Using the unnamed code at the r2SCAN level, we obtain the maximum atomic spin moment and volume per atom for 6 crystals of two elements. The table below summarizes them.

| crystal | structure | max. spin moment of an atom (μB) | volume per atom (Å³) |
|---|---|---|---|
| Mn3O4 | I4_1/amd | 3.966 | 11.30 |
| FeCo | CsCl type | 3.104 | 11.44 |
| MoO2 | fluorite | 1.458 | 9.95 |
| PaBr4 | I4_1/amd | 0.969 | 32.17 |
| AlFe | CsCl type | 0.835 | 11.58 |
| TiGa2 | P6/mmm | 0.495 | 15.54 |

Among these crystals, PaBr4 has the largest volume per atom, 32.17 Å³, and MoO2 the smallest, 9.95 Å³. The table shows a general tendency for the volume per atom to drop as the maximum atomic spin moment grows. One exception concerns Mn3O4 and MoO2: Mn3O4 has the larger maximum atomic spin moment, 3.966 μB compared with 1.458 μB, but its volume per atom, 11.30 Å³, is larger than the 9.95 Å³ of MoO2.